# Results for point defects in crystals that contain oxygen: gap between filled and empty levels and maximum atomic spin moment

Each of the 10 point defects in crystals that contain oxygen below was calculated with PBEsol in CP2K, and the table gives the resulting gap between filled and empty levels and maximum atomic spin moment. These values rest on structures relaxed earlier with HSE06.

```
crystal     crystal structure                      defect  gap between filled and empty levels (eV)  max. spin moment of an atom (μB)
Y2O3                     C2/m  Nb-doped, cell of 30 atoms                                      0.00                               0.0
HfNb3O6                   R-3  Br-doped, cell of 40 atoms                                      0.04                               0.4
Sc6TeO12                  R-3  Pb-doped, cell of 38 atoms                                      0.10                               0.7
TiO2                 I4_1/amd  Bi-doped, cell of 30 atoms                                      0.17                               0.3
Al2O3                    R-3c  Ru-doped, cell of 70 atoms                                      0.18                               0.9
Sr2SnO4                  Cmce   V-doped, cell of 28 atoms                                      0.31                               1.0
MgSiO3                   C2/c   B-doped, cell of 40 atoms                                      0.45                               0.7
BaNi2As2O8                R-3  Ir-doped, cell of 52 atoms                                      0.48                               1.6
V2O5                     C2/c                        5% N                                      0.58                               0.9
GeO2                   P3_121  Mn-doped, cell of 27 atoms                                      0.65                               2.7
```

Sorting by maximum atomic spin moment roughly sorts by gap between filled and empty levels as well, in the same direction. Compare Ru-doped Al2O3 and B-doped MgSiO3: the maximum atomic spin moment is 0.9 μB for Ru-doped Al2O3 and 0.7 μB for B-doped MgSiO3, while the gap between filled and empty levels is 0.18 eV and 0.45 eV. So here the larger maximum atomic spin moment goes with the smaller gap between filled and empty levels.